The 9 films that contain iron in the following table were each treated with r2SCAN in VASP 6.6.1, and the table shows the calculated work function and net spin moment per atom. Each crystal structure was first relaxed with PBEsol, and the calculations were then performed on the relaxed structures.

```
crystal           crystal structure                    film  work function (eV)  net moment per atom (μB)
FeNiB(110)                     Fmmm                   5.3 Å                4.42                     0.856
Fe5Ge3Sn2(10-10)                  –  7 Å, Sn at the surface                4.39                     1.059
InFe(001)                         –  7 Å, Fe at the surface                4.36                     1.383
FeNi(10-11)                    R-3m                   4.3 Å                4.58                     1.824
FeCoNi(100)                    I4mm                   3.7 Å                4.12                     1.881
FeCo8(100)                   I4/mmm                  14.8 Å                4.43                     1.898
MnFe2(001)                     Fmmm                  11.9 Å                4.99                     1.902
Fe2Co(001)                     Fmmm                  11.9 Å                5.01                     2.427
Fe3Co(010)                     Immm                   5.9 Å                4.91                     2.543
```

The largest net spin moment per atom here is that of Fe3Co(010), 2.543 μB, and the smallest is found for FeNiB(110), 0.856 μB. The work function and the net spin moment per atom broadly move together. A crystal with a larger work function will usually have a larger net spin moment per atom, though not always. Compare FeNiB(110) with FeCoNi(100): FeNiB(110) has the larger work function (4.42 eV against 4.12 eV) but the smaller net spin moment per atom (0.856 μB against 1.881 μB). Although the work function of FeNiB(110) (4.42 eV) is almost equal to that of FeCo8(100) (4.43 eV), their net spin moments per atom differ clearly, at 0.856 μB and 1.898 μB.